Crystals of the Cu3Au type compared by lattice parameter a, density of states near the Fermi level and density

We calculated the lattice parameter a, density of states near the Fermi level and density of 7 crystals of the Cu3Au type with TPSS, using VASP, and collected the results in the table below. We list the mean atomic mass for reference. It is taken from the formula rather than computed.

```
crystal  mean atomic mass (u)   a (Å)  DOS within 0.2 eV of the Fermi level (states/eV per atom)  density (g/cm³)
ZnCd3                   100.7  4.2920                                                        0.3            8.456
MgAg3                    87.0  4.1179                                                        0.3            8.274
FeCo3                    58.2  3.5111                                                        0.9            8.925
LaBi3                   191.5  4.9918                                                        0.6           10.224
Al3Ag                    47.2  4.0455                                                        0.3            4.736
NiMo3                    86.6  3.8550                                                        0.8           10.045
TiIr3                   156.1  3.8571                                                        0.7           18.073
```

Broadly speaking, the crystals whose density of states near the Fermi level is higher are the ones whose lattice parameter a is smaller. The trend does not hold for LaBi3 and MgAg3. The density of states near the Fermi level is 0.6 states/eV per atom for LaBi3 and 0.3 states/eV per atom for MgAg3, while the lattice parameter a is 4.9918 Å for LaBi3, which is larger than the 4.1179 Å of MgAg3.